Calculated net spin moment per atom and formation energy of crystals that contain iron

Each row gives the calculated net spin moment per atom and formation energy for one of 8 crystals that contain iron. The calculations used PBE, run in VASP.

| crystal | structure | net moment per atom (μB) | formation energy (eV/atom) |
|---|---|---|---|
| La2MnFeO6 | P4/mmm | 0.6 | -2.50 |
| LaFe2SiGe | P4/nmm | 0.5 | -0.41 |
| GaFeNiPt | F-43m | 0.8 | -0.27 |
| V6Mn2Fe9B5 | Cm | 0.2 | -0.25 |
| Hf2InFe2 | P4/mbm | 0.6 | -0.18 |
| MnFe2Ni9 | P-3m1 | 1.2 | -0.10 |
| Fe3Co2Rh | Pmma | 2.2 | -0.04 |
| InFe2Co4Sb | R-3m | 1.4 | 0.04 |

The net spin moment per atom ranges from 0.2 μB for V6Mn2Fe9B5 to 2.2 μB for Fe3Co2Rh. Crystals with a higher formation energy tend to have a larger net spin moment per atom as well. The trend does not hold for V6Mn2Fe9B5 against La2MnFeO6. Although V6Mn2Fe9B5 has a higher formation energy, -0.25 eV/atom compared with -2.50 eV/atom, its net spin moment per atom of 0.2 μB is smaller than the 0.6 μB of La2MnFeO6.